Summary of maximum gap near the Fermi level and maximum atomic spin moment in point defects in crystals that contain lithium

This table covers 11 point defects in crystals that contain lithium. Their maximum gap near the Fermi level and maximum atomic spin moment were calculated in CP2K at the PBE level. Structural relaxation was done separately, with PBEsol.

```
crystal	crystal structure	defect	max. gap near the Fermi level (eV)	max. spin moment of an atom (μB)
LiNbO3	R3c	Nb vacancy, cell of 39 atoms	1.8	1.020
Li2MnF4	Cmmm	Mn-on-Li antisite, cell of 28 atoms	1.0	4.917
LiO	P-62m	Cl-doped, cell of 36 atoms	2.1	0.091
LiAg3I4	P-43m	Pd-doped, cell of 32 atoms	1.2	0.465
LiCl	Immm	Zn-doped, +1.5% biaxial strain in the (110) plane, cell of 54 atoms	3.7	0.866
LiBO2	P2_1/c	B vacancy, cell of 31 atoms	3.1	0.524
Li2SnN2	P-3m1	Sn vacancy, cell of 44 atoms	1.4	0.566
Li8ZrO6	R-3	16.7% N	3.2	0.876
Li8SnO6	R-3	6.25% Pb	1.5	0.387
Li2TaNbO6	R3	Li vacancy (site 1 of 2), cell of 39 atoms	3.4	0.102
LiI	wurtzite	Se-doped, cell of 36 atoms	3.7	0.824
```

In this table, maximum gap near the Fermi level and maximum atomic spin moment show no clear relation.